### Table of formation energy, density and mean nearest-neighbour distance for crystals that contain oxygen

The values of formation energy, density and mean nearest-neighbour distance shown here for 17 crystals that contain oxygen come from MACE-MPA-0 calculations carried out in MACE 0.3.16. Unlike the other columns, the mean atomic mass comes straight from the formula rather than from the calculations.

```
crystal       structure  formation energy (eV/atom)  mean atomic mass (u)  density (g/cm³)  mean nearest-neighbour distance (Å)
ZrZnB2O6            R-3                       -2.64                    27              4.4                                1.540
Sc2O3               R3m                       -3.57                    28              3.6                                2.069
SrZrAl2O6        P4/mmm                       -3.04                    33              5.3                                1.996
SnSO5              Pnma                       -1.46                    33              3.4                                1.605
Ca2Ti2S5O          Fmm2                       -1.78                    35              3.1                                2.325
Ge3SnO8            Immm                       -1.76                    39              6.2                                1.922
BaSrZrTiO6       P4_2/m                       -3.31                    46              5.5                                2.174
Ti2GePbO6          I4mm                       -2.43                    47              5.5                                1.957
Ba2NaBrO6         Fm-3m                       -1.49                    47              5.5                                2.100
KNaPd4O6            R3m                       -0.89                    49              4.9                                2.144
BaSr2Zr3O9         Cmmm                       -3.36                    49              5.4                                2.265
KLiTa2O6            R32                       -2.78                    50              6.7                                2.099
CsLiTaNbO6          R3m                       -2.55                    51              6.0                                2.015
TaSbO5             Pmmm                       -2.18                    55              6.4                                1.958
BaSrHfTiO6         P4mm                       -3.38                    55              6.7                                2.170
BaRu2PbO6        P4/mmm                       -1.46                    64              8.1                                2.169
LaScCu2Te2O2       P4mm                       -1.83                    75              6.5                                2.425
```

KNaPd4O6 has the highest formation energy in the table, at -0.89 eV/atom, while Sc2O3 has the lowest formation energy, at -3.57 eV/atom. We see no consistent pattern between the formation energy and the mean atomic mass among these entries. Of the crystals in the table, 4 contain strontium. Their mean formation energy is -3.27 eV/atom, while that of the others is -2.06 eV/atom.

Bear in mind that such calculations cannot tell us whether each of these crystals can be made, and some exist only on paper.